Density, volume per atom and formation energy of crystals that contain tellurium

For 11 crystals that contain tellurium we have calculated the density, volume per atom and formation energy with rev-vdW-DF2, and the runs were done in VASP 6.6.1. The results are tabulated below. Unlike the other columns, the mean atomic mass is not a computed quantity but follows from the formula.

| crystal | mean atomic mass (u) | density (g/cm³) | volume per atom (Å³) | formation energy (eV/atom) |
|---|---|---|---|---|
| Ti2TeS3 (P3m1) | 53 | 4.220 | 20.96 | -1.1424 |
| ZrTaTeSe3 (P3m1) | 106 | 7.073 | 24.91 | -0.8772 |
| TiMoTeSe2S (Pm) | 77 | 5.893 | 21.67 | -0.7977 |
| Ti2Te5Se (Pm) | 102 | 6.558 | 25.72 | -0.5731 |
| TiW3Te3Se5 (P3m1) | 115 | 8.416 | 22.64 | -0.4606 |
| V2W2Te5Se3 (P3m1) | 112 | 7.973 | 23.33 | -0.3313 |
| PdTe2 (Pbca) | 121 | 8.173 | 24.49 | -0.2931 |
| W2Te3Se (P-6m2) | 138 | 9.501 | 24.16 | -0.1541 |
| MnTe2 (Pa-3) | 103 | 7.168 | 23.95 | -0.0990 |
| FePTe3 (R-3) | 94 | 6.699 | 23.28 | -0.0351 |
| FeTe2C2N2 (C2/m) | 52 | 4.708 | 18.29 | 0.2980 |

Density and mean atomic mass broadly go together here: a higher density usually comes with a higher mean atomic mass. Compare TiW3Te3Se5 and PdTe2. Although TiW3Te3Se5 has the higher density (8.416 g/cm³, with 8.173 g/cm³ for PdTe2), its mean atomic mass is lower, at 115 u against 121 u. The density is highest for W2Te3Se (9.501 g/cm³) and lowest for Ti2TeS3 (4.220 g/cm³).